The numbers below are calculated, not measured. They give Young's modulus, elastic constant C44, bulk modulus and formation energy for 11 crystals that contain sulfur, from SevenNet-0 runs in SevenNet 0.13.0.

```
crystal	structure	Young's modulus (GPa)	C44 (GPa)	bulk modulus (GPa)	formation energy (eV/atom)
SrSnSO2	P4/mmm	146.88	34	104.73	-1.63
ZnBeS2	I-42d	98.60	51	75.95	-0.94
ZrSiS4	I4_1/amd	69.70	32	73.12	-0.93
GaCuS2	P3m1	59.02	22	65.19	-0.51
MgZnSeS	P3m1	56.16	19	53.85	-1.03
Mg4CdS5	R3m	54.91	18	53.48	-1.26
MgMnS2	R3m	51.26	17	53.25	-0.98
Mg2SeS	R3m	48.06	15	49.37	-1.33
Mg2Cd3SeS4	R3m	37.38	10	49.82	-0.92
MnCd2NiS4	P3m1	36.02	9	50.87	-0.46
Ba3SiS	Pm-3m	33.86	7	23.35	-0.71
```

Of all these crystals, SrSnSO2 has the highest bulk modulus and Ba3SiS the lowest. The values are 104.73 GPa and 23.35 GPa. Crystals with a higher Young's modulus mostly have a higher bulk modulus as well. It's a tendency, not a rule. It doesn't hold for every pair. Mg2SeS has a Young's modulus of 48.06 GPa and MnCd2NiS4 one of 36.02 GPa. Still, the bulk modulus of Mg2SeS (49.37 GPa) is lower than that of MnCd2NiS4 (50.87 GPa).